# Computed longitudinal speed of sound and formation energy for crystals of space group P2_1 that contain silicon

The table gives the longitudinal speed of sound and formation energy calculated for 7 crystals of space group P2_1 that contain silicon. The calculations were performed with MACE at the MACE-MPA-0 level.

```
crystal    longitudinal speed of sound (km/s)  formation energy (eV/atom)
HfSi2GeO8                                 3.8                      -2.780
Ba2SiGeO6                                 4.4                      -2.779
CoRuSiGe                                  6.2                      -0.430
FeMoSi2                                   6.6                      -0.362
HfSiN2O                                   4.3                      -1.870
Ni2SiGe                                   5.4                      -0.309
CoIrSi2                                   6.3                      -0.600
```

The highest longitudinal speed of sound in the table is found for FeMoSi2 (6.6 km/s), and the lowest for HfSi2GeO8 (3.8 km/s). In most cases, the longitudinal speed of sound is higher where the formation energy is higher. A deviation is observed for Ni2SiGe compared with CoIrSi2. Its formation energy is higher (-0.309 eV/atom against -0.600 eV/atom), but its longitudinal speed of sound (5.4 km/s) is lower than that of CoIrSi2 (6.3 km/s). When the crystals are grouped, the 3 that contain oxygen show a mean longitudinal speed of sound of 4.2 km/s, while the remainder show 6.1 km/s.

Calculations of this kind do not establish whether all of these crystals can be made, and some of them exist only on paper.